For 20 crystals that contain carbon, the formation energy, shear modulus, transverse speed of sound and volume per atom were calculated with PET-MAD-S 1.6 using UPET. The results are collected in the following table.

| crystal | structure | formation energy (eV/atom) | shear modulus (GPa) | transverse speed of sound (km/s) | volume per atom (Å³) |
|---|---|---|---|---|---|
| Si6Ge5C | P31m | 0.0927 | 62 | 4.0 | 18.99 |
| Hf3AlC | Cmcm | -0.6716 | 88 | 2.8 | 17.23 |
| Si3Ge2C | Cmc2_1 | 0.1020 | 76 | 4.4 | 16.75 |
| Sn5PbC6 | P3m1 | 0.8552 | 81 | 3.3 | 16.45 |
| Si2GeSnC2 | I-4m2 | 0.4052 | 84 | 4.1 | 15.28 |
| HfTiSiC | Pmc2_1 | -0.4385 | 116 | 3.7 | 13.07 |
| AlWC2 | P3m1 | 0.1820 | 45 | 2.4 | 12.54 |
| Zr5C2N3 | C2/m | -1.6701 | 157 | 4.8 | 12.52 |
| TaAlCN | P3m1 | -0.6771 | 90 | 3.4 | 12.50 |
| TaNb2Si3C6 | P3m1 | -0.1258 | 114 | 4.4 | 12.26 |
| AlWCN | P3m1 | -0.3312 | 90 | 3.3 | 11.72 |
| TaNbC2 | Imma | -0.7195 | 133 | 3.5 | 11.21 |
| TiNb2CN2 | I4/mmm | -1.2378 | 127 | 4.2 | 10.68 |
| Si4GeC5 | I-4m2 | -0.2008 | 171 | 6.7 | 10.66 |
| TiNbCN | C2/m | -1.2719 | 152 | 4.8 | 10.52 |
| Ti2Nb2CN3 | Cmmm | -1.4224 | 138 | 4.5 | 10.40 |
| HfTi4CN4 | Imm2 | -1.8134 | 157 | 4.7 | 10.17 |
| TiMo3CN3 | P3m1 | -0.7401 | 157 | 4.4 | 10.07 |
| TaV2C3 | Immm | -0.6228 | 131 | 3.8 | 9.72 |
| Ti2VCN2 | C2/m | -1.4815 | 156 | 5.3 | 9.43 |

A higher shear modulus generally goes together with a lower formation energy in this table. Si4GeC5 and TiNb2CN2 run against this tendency. Si4GeC5 has the higher shear modulus of the two (171 GPa against 127 GPa), yet its formation energy is higher (-0.2008 eV/atom against -1.2378 eV/atom). Taking the 9 crystals that contain nitrogen as a group gives a mean formation energy of -1.1828 eV/atom, compared with -0.1038 eV/atom for the rest of the table. The highest formation energy in the table belongs to Sn5PbC6, at 0.8552 eV/atom. The lowest belongs to HfTi4CN4, at -1.8134 eV/atom. Calculations of this kind do not establish whether all of these crystals can be made, and some of them exist only on paper.